# Density of states near the Fermi level and defect formation energy across carbon vacancies

The table lists density of states near the Fermi level and defect formation energy for 11 carbon vacancies, calculated with PBEsol in the unnamed code.

| crystal | crystal structure | defect | DOS within 0.4 eV of the Fermi level (states/eV per atom) | defect formation energy (eV) |
|---|---|---|---|---|
| TaV2MoC4 | C2/m | C vacancy (next to 1 Mo, 2 Ta and 3 V), cell of 31 atoms | 0.496 | −0.3 |
| Nb4C3 | R-3m | C vacancy (site 2 of 2), cell of 27 atoms | 0.450 | −0.4 |
| Nb2Si3C5 | Imm2 | C vacancy (site 2 of 3), cell of 29 atoms | 0.414 | 0.4 |
| TaNbC2 | Pmma | C vacancy (next to 4 Nb and 2 Ta), cell of 31 atoms | 0.403 | 0.1 |
| ZrVC2 | P4/mmm | C vacancy (next to 4 V and 2 Zr), +1.5% biaxial strain in the (001) plane, cell of 31 atoms | 0.393 | −1.5 |
| Hf2Ti4C3N3 | Cm | C vacancy (site 3 of 3), cell of 23 atoms | 0.332 | 1.1 |
| HfTa2Nb2C5 | Cm | C vacancy (site 1 of 5), cell of 29 atoms | 0.328 | 0.6 |
| Hf5C2N3 | R-3m | C vacancy, cell of 29 atoms | 0.256 | 1.7 |
| Hf2TiC3 | I4/mmm | C vacancy (next to 2 Hf and 4 Ti), cell of 29 atoms | 0.212 | 0.7 |
| TaSi4C5 | R3m | C vacancy (site 2 of 5), cell of 39 atoms | 0.185 | 0.9 |
| Zr2Al4C5 | R-3m | C vacancy (next to 3 Al and 3 Zr), cell of 43 atoms | 0.163 | 0.8 |

Crystals with a higher density of states near the Fermi level mostly have a lower defect formation energy. An exception: the density of states near the Fermi level of the C vacancy in Hf2Ti4C3N3 is higher than that of the C vacancy in Hf2TiC3 (0.332 states/eV per atom against 0.212 states/eV per atom), whereas its defect formation energy is higher (1.1 eV against 0.7 eV). The tendency also fails for the C vacancy in Hf5C2N3 and the C vacancy in Zr2Al4C5. With density of states near the Fermi level values of 0.256 states/eV per atom and 0.163 states/eV per atom, the C vacancy in Hf5C2N3 has the higher density of states near the Fermi level, yet its defect formation energy, 1.7 eV, is higher than that of the C vacancy in Zr2Al4C5, 0.8 eV. The density of states near the Fermi level ranges from 0.163 states/eV per atom for the C vacancy in Zr2Al4C5 to 0.496 states/eV per atom for the C vacancy in TaV2MoC4.

The defects are neutral, and their energies are for atoms exchanged with the pure elements.